**Calculated mean nearest-neighbour distance, lattice parameter c and minimum optical phonon frequency for crystals of the NiAs type**

For 8 crystals of the NiAs type, the mean nearest-neighbour distance, lattice parameter c and minimum optical phonon frequency were calculated with LDA using GPAW 26.7.0, and the results are collected in the table. The column for mean atomic mass was filled in from the formulas, not from the calculations.

```
crystal,mean nearest-neighbour distance (Å),c (Å),min. optical phonon at Γ (cm⁻¹),mean atomic mass (u)
AlP,2.5000,5.720,189.3,29
NbS,2.4818,6.544,158.9,62
PdGe,2.5355,5.371,92.4,90
CoSb,2.5260,5.080,159.5,90
CoTe,2.5483,5.152,106.2,93
GeSn,2.8423,7.062,73.3,96
RhSn,2.6444,5.649,148.2,111
CoBi,2.6098,5.204,112.2,134
```

In this set, the minimum optical phonon frequency was highest for AlP, with 189.3 cm⁻¹, and lowest for GeSn, with 73.3 cm⁻¹. A higher minimum optical phonon frequency tended to go with a smaller mean nearest-neighbour distance in this set. Comparing RhSn with PdGe went against the tendency: the minimum optical phonon frequency of RhSn was higher (148.2 cm⁻¹ against 92.4 cm⁻¹), yet its mean nearest-neighbour distance was larger (2.6444 Å against 2.5355 Å).